Longitudinal speed of sound, lattice parameter c and mean nearest-neighbour distance across crystals of the CdI2 type

We calculate the longitudinal speed of sound, lattice parameter c and mean nearest-neighbour distance of 9 crystals of the CdI2 type with PBEsol, using Quantum ESPRESSO, and collect the results below. The calculations do not produce the mean atomic mass. The formula determines it.

| crystal | longitudinal speed of sound (km/s) | c (Å) | mean nearest-neighbour distance (Å) | mean atomic mass (u) |
|---|---|---|---|---|
| PtRu2 | 5.88 | 6.64 | 2.61 | 132.41 |
| CuRu2 | 6.05 | 6.39 | 2.59 | 88.56 |
| Al2Co | 6.70 | 6.07 | 2.43 | 37.63 |
| BaSi2 | 5.02 | 5.20 | 2.70 | 64.50 |
| CaGe2 | 4.52 | 4.82 | 2.69 | 61.78 |
| TaMo2 | 5.55 | 2.78 | 2.73 | 124.28 |
| TiMo2 | 6.01 | 2.76 | 2.68 | 79.92 |
| TaRe2 | 5.09 | 2.75 | 2.70 | 184.46 |
| TiW2 | 4.96 | 2.75 | 2.71 | 138.52 |

Crystals with a larger mean nearest-neighbour distance mostly have a lower longitudinal speed of sound. TaMo2 and CaGe2 go the other way. TaMo2 has the larger mean nearest-neighbour distance, 2.73 Å against 2.69 Å, and still its longitudinal speed of sound is higher, 5.55 km/s against 4.52 km/s. Al2Co tops the table in longitudinal speed of sound with 6.70 km/s. CaGe2 sits at the bottom with 4.52 km/s. The mean nearest-neighbour distance hardly separates CaGe2 (2.69 Å) from TiMo2 (2.68 Å), while the longitudinal speed of sound does: 4.52 km/s against 6.01 km/s.